### Crystals that contain iodine: effective hole mass and band gap

We calculated the effective hole mass and band gap of 6 crystals that contain iodine with LDA, using SIESTA. The table collects the results. Before these calculations, the structures had been relaxed with PBE. The column with the mean atomic mass needs no calculation. The formula fixes it. Calculations of this kind do not show whether all of these crystals can be made, and some of them exist only on paper.

```
crystal     structure  mean atomic mass (u)  hole mass (mₑ)  band gap (eV)
Ca4AsPI2         C2/m                  65.0            0.62          1.613
CsRbCdSnI6       P2/m                 121.1            0.33          0.832
CsRbCdSnI6         Pm                 121.1            0.32          0.842
Rb2CdSnI6        P4/m                 116.3            0.32          0.950
Cs2CdSnI6        P4/m                 125.8            0.32          0.697
Cs2GePbI6      P4/mmm                 130.7            0.11          0.824
```

Crystals with a larger band gap mostly have a lower mean atomic mass. Cs2CdSnI6 and Cs2GePbI6 are one counterexample. The band gap of Cs2GePbI6 (0.824 eV) is larger than that of Cs2CdSnI6 (0.697 eV), but the mean atomic mass of Cs2GePbI6 (130.7 u) is higher than that of Cs2CdSnI6 (125.8 u).